# On the band gap and formation energy of crystals of space group P31m that contain selenium

The band gap and formation energy of 8 crystals of space group P31m that contain selenium were calculated with PBE+D3(BJ) by means of SIESTA. The values are reported in the table below. No calculation enters the mean atomic mass, which is fixed by the formula of each crystal.

| crystal | band gap (eV) | mean atomic mass (u) | formation energy (eV/atom) |
|---|---|---|---|
| AlGa2In9Te3Se9 | 0.20 | 96 | -0.4406 |
| Al2GaIn9Te3Se9 | 0.24 | 94 | -0.4485 |
| MgZn3Sn2Se3S3 | 0.47 | 66 | -0.6392 |
| Ge2SnSe3S3 | 0.24 | 66 | -0.3288 |
| Al2Ga9InSe12 | 1.06 | 73 | -0.5936 |
| Zn3Hg3Te2Se3S | 0.17 | 110 | -0.3323 |
| Mg2Zn3SnSe3S3 | 1.07 | 58 | -0.8231 |
| AlGa9In2Se12 | 0.90 | 76 | -0.5692 |

Crystals with a larger band gap tend to have a lower formation energy. Comparison of Ge2SnSe3S3 with AlGa2In9Te3Se9 shows a departure from this pattern. The band gap of Ge2SnSe3S3 is larger (0.24 eV compared with 0.20 eV), whereas its formation energy is higher (-0.3288 eV/atom compared with -0.4406 eV/atom). The highest formation energy in the table is found for Ge2SnSe3S3 (-0.3288 eV/atom), and the lowest formation energy for Mg2Zn3SnSe3S3 (-0.8231 eV/atom). The crystals Al2Ga9InSe12 and Mg2Zn3SnSe3S3 have nearly the same band gap (1.06 eV and 1.07 eV), yet their formation energies differ clearly (-0.5936 eV/atom and -0.8231 eV/atom). Averaged over the 3 crystals that contain tellurium, the formation energy amounts to -0.4071 eV/atom. For the rest of the table the corresponding mean is -0.5908 eV/atom.